## Computed lattice parameter a and density of selected crystals with the zinc-blende structure

We computed the lattice parameter a and density of 6 crystals with the zinc-blende structure with HSEsol in VASP. The values are listed below. Unlike the other columns, the mean atomic mass does not come from the calculations but simply from the formula.

<table>
<tr><th>crystal</th><th>a (Å)</th><th>density (g/cm³)</th><th>mean atomic mass (u)</th></tr>
<tr><td>BN</td><td>3.587</td><td>3.6</td><td>12</td></tr>
<tr><td>SiC</td><td>4.334</td><td>3.3</td><td>20</td></tr>
<tr><td>ZnS</td><td>5.367</td><td>4.2</td><td>49</td></tr>
<tr><td>BeTe</td><td>5.607</td><td>5.1</td><td>68</td></tr>
<tr><td>GaSb</td><td>6.066</td><td>5.7</td><td>96</td></tr>
<tr><td>HgSe</td><td>6.122</td><td>8.1</td><td>140</td></tr>
</table>

The order of the crystals by lattice parameter a matches their order by mean atomic mass in every case.